The table covers 9 crystals that contain lithium. Its columns give the densities of states near the Fermi level, computed with LDA in FLEUR. The structures were relaxed beforehand with PBEsol. Bear in mind that the mean atomic mass is not a computed value. The formula fixes it.

<table>
<tr><th>crystal</th><th>DOS within 0.2 eV of the Fermi level (states/eV per atom)</th><th>mean atomic mass (u)</th></tr>
<tr><td>LiCdPt6 (P4/mmm)</td><td>0.72</td><td>161.2</td></tr>
<tr><td>Li2Au5 (C2/m)</td><td>0.28</td><td>142.7</td></tr>
<tr><td>LiAu (CsCl type)</td><td>0.26</td><td>102.0</td></tr>
<tr><td>LiCd2 (P6/mmm)</td><td>0.29</td><td>77.3</td></tr>
<tr><td>LiGa2Ag (Heusler)</td><td>0.29</td><td>63.6</td></tr>
<tr><td>Li4AlAgSn2 (C2/m)</td><td>0.25</td><td>50.0</td></tr>
<tr><td>LiSc2Rh (Heusler)</td><td>0.63</td><td>49.9</td></tr>
<tr><td>Li4SnH4 (I4/m)</td><td>0.16</td><td>16.7</td></tr>
<tr><td>Li4TiH4 (I4/m)</td><td>0.42</td><td>8.9</td></tr>
</table>

Sorting by mean atomic mass does not sort by density of states near the Fermi level. In this set they seem unrelated.